**Electron affinity and minimum direct gap for films that contain germanium: calculated values**

The table below lists electron affinity and minimum direct gap for 11 films that contain germanium, all calculated with PBE in CP2K.

| crystal | crystal structure | film | electron affinity (eV) | minimum direct gap (eV) |
|---|---|---|---|---|
| Si3GeSnC3(11-20) | P3m1 | 8.5 Å | 4.345 | 0.211 |
| GePb3C2(11-20) | P3m1 | 4.0 Å | 4.125 | 0.632 |
| SiGe3(10-10) | P6_3mc | 10.4 Å, H-capped | 3.660 | 0.811 |
| SiGe(10-10) | wurtzite | 10.3 Å, H-capped | 3.575 | 0.918 |
| Ge5Te4S(010) | Cm | 8.3 Å | 3.933 | 0.944 |
| Ge5Te3SeS(010) | Cm | 4.1 Å | 3.869 | 1.073 |
| Si2Ge(100) | I-4m2 | 5.9 Å, H-capped | 3.290 | 1.506 |
| Ge3Sn(11-20) | R3m | 4.2 Å, H-capped | 3.386 | 1.882 |
| SiGe2Sn(11-20) | P3m1 | 6.2 Å, H-capped | 2.948 | 2.148 |
| Si5Ge(100) | Imm2 | 3.9 Å, H-capped | 2.823 | 2.152 |
| GeSiC2(110) | I-42d | 7.9 Å, H-capped | 2.512 | 2.373 |

As a rule, crystals with a larger minimum direct gap here have a smaller electron affinity, though not every pair follows it. Look at Ge5Te4S(010) and SiGe3(10-10) to see that the rule is not strict: Ge5Te4S(010) has a larger minimum direct gap (0.944 eV against 0.811 eV), but a larger electron affinity (3.933 eV against 3.660 eV).